### Calculated estimated Vickers hardness and elastic constant C33 of crystals of space group P3m1

The following table collects estimated Vickers hardness and elastic constant C33 for 7 crystals of space group P3m1. These are calculated values, obtained with PET-OMAD-S using UPET.

```
crystal      estimated Vickers hardness (GPa)  C33 (GPa)
Ga3InSb3As                                3.5        103
Al3Ga3Sb5As                               4.2        100
AlIn2P3                                   5.0        132
In2PN                                     5.4        173
AlIn2N3                                   9.1        295
AlGaIn2N4                                10.3        307
Al2B6AsP7                                11.2        304
```

If we compare the estimated Vickers hardness with the elastic constant C33, we see a general tendency for a higher estimated Vickers hardness to come with a higher elastic constant C33. An exception is Al3Ga3Sb5As. Its estimated Vickers hardness (4.2 GPa) is higher than that of Ga3InSb3As (3.5 GPa), while its elastic constant C33 (100 GPa) is lower than that of Ga3InSb3As (103 GPa). The 3 crystals that contain nitrogen have a mean elastic constant C33 of 258 GPa, while the others average 160 GPa.